We calculated the band gaps for 13 crystals of space group R3m that contain oxygen with PBE in GPAW. The results are given in the table. We took the crystal structures as previously relaxed with PBEsol. Unlike the other columns, the mean atomic mass was not calculated but taken from the chemical formula.

```
crystal,band gap (eV),mean atomic mass (u)
CaHfO2F2,4.69,48.09
HfZnO2F2,3.74,52.31
CsLiTa2O6,2.74,59.77
Ti3CO8,2.61,23.63
BaTiO3,2.18,46.64
LiSbSO,1.47,44.19
LiSbSeO,1.32,55.92
ScAgPt3O8,1.18,66.62
InAgPt3O8,0.77,71.99
LiSbTeO,0.62,68.07
Fe3PO7,0.17,28.23
MgSeO,0.00,39.76
BiFeO3,0.00,62.56
```

Comparing the columns for mean atomic mass and band gap revealed no clear tendency in either direction. The series LiSbSO 1.47 eV, LiSbSeO 1.32 eV, LiSbTeO 0.62 eV replaced a single element by the next one down its group, and each replacement lowered the band gap.